**Band gap, electron affinity, layer spacing and ionisation energy of sheets that contain oxygen, a worked exercise**

We begin with a table of 6 sheets that contain oxygen, giving the band gap, electron affinity, layer spacing and ionisation energy of each as calculated with rVV10 in the unnamed program.

```
crystal	form	band gap (eV)	electron affinity (eV)	layer spacing (Å)	ionisation energy (eV)
MgMn2O8	2 layers	1.628	6.9	5.763	8.483
AuHO2	2 layers	1.330	5.3	3.374	6.676
CrClO	2 layers	0.784	5.1	7.699	5.874
ZnWO4	2 layers	3.180	4.5	6.368	7.671
SnO	3 layers	1.826	3.3	5.935	5.149
MgH2O2	4 layers	3.411	1.2	4.685	4.609
```

Crystals with a larger band gap tend, on the whole, to have a smaller electron affinity. Compare MgMn2O8 with CrClO. The band gap of MgMn2O8 is larger (1.628 eV against 0.784 eV), while its electron affinity is larger (6.9 eV against 5.1 eV).